The table lists net spin moment per atom, mean nearest-neighbour distance and surface energy for 8 films with (100) faces, calculated with PBEsol in VASP.

```
crystal        crystal structure    film  net moment per atom (μB)  mean nearest-neighbour distance (Å)  surface energy (J/m²)
Fe3Co(100)                  Pmma   5.9 Å                      2.40                                2.401                   2.79
Co4NiPt2(100)               C2/m   4.2 Å                      1.33                                2.374                   2.43
NaFe2Sb2(100)             I4/mmm   3.5 Å                      1.00                                2.583                   0.82
AlCo2Ni(100)              I4/mmm   3.5 Å                      0.85                                2.353                   2.44
CoCu2(100)                I4/mmm   4.9 Å                      0.56                                2.335                   2.09
NbVO4(100)               P-42_1m   4.7 Å                      0.33                                1.854                   1.10
TiVO4(100)                  Cmmm  12.9 Å                      0.17                                1.834                   0.42
FeCo2WP2(100)             Pmn2_1   5.4 Å                      0.13                                2.219                   2.55
```

- Where the net spin moment per atom is larger, the mean nearest-neighbour distance is mostly larger as well.
- Compared with NaFe2Sb2(100), Fe3Co(100) has the larger net spin moment per atom (2.40 μB against 1.00 μB), yet its mean nearest-neighbour distance of 2.401 Å is smaller than the 2.583 Å of NaFe2Sb2(100).
- The mean nearest-neighbour distance ranges from 1.834 Å for TiVO4(100) to 2.583 Å for NaFe2Sb2(100).